The table below lists the calculated density and mean nearest-neighbour distance of 9 crystals of four elements. All values were obtained with PBE+D3(BJ) in VASP.

```
crystal             density (g/cm³)  mean nearest-neighbour distance (Å)
Ti2AlPd3I2 (I-4m2)            7.000                                2.728
ZrHfSnSe6 (P3m1)              6.416                                2.692
ZnSnTeSe (R3m)                5.437                                2.651
ZrHf2SnS8 (P2/m)              5.190                                2.546
W3MoSe5S3 (Cm)                8.332                                2.460
NbWMo2S8 (P-6m2)              5.703                                2.417
GaCuTeS (Pm)                  5.138                                2.381
Cu3TeS3Cl (R3m)               4.771                                2.305
Al3Ga3Sb2N4 (Amm2)            5.037                                2.060
```

Among these crystals, Ti2AlPd3I2 has the largest mean nearest-neighbour distance, at 2.728 Å, and Al3Ga3Sb2N4 the smallest, at 2.060 Å. Read row by row, the table suggests that the mean nearest-neighbour distance mostly follows the density upward. The tendency does not hold everywhere. For W3MoSe5S3, the density is 8.332 g/cm³, above the 6.416 g/cm³ of ZrHfSnSe6, but the mean nearest-neighbour distance of W3MoSe5S3, 2.460 Å, is smaller than that of ZrHfSnSe6, 2.692 Å.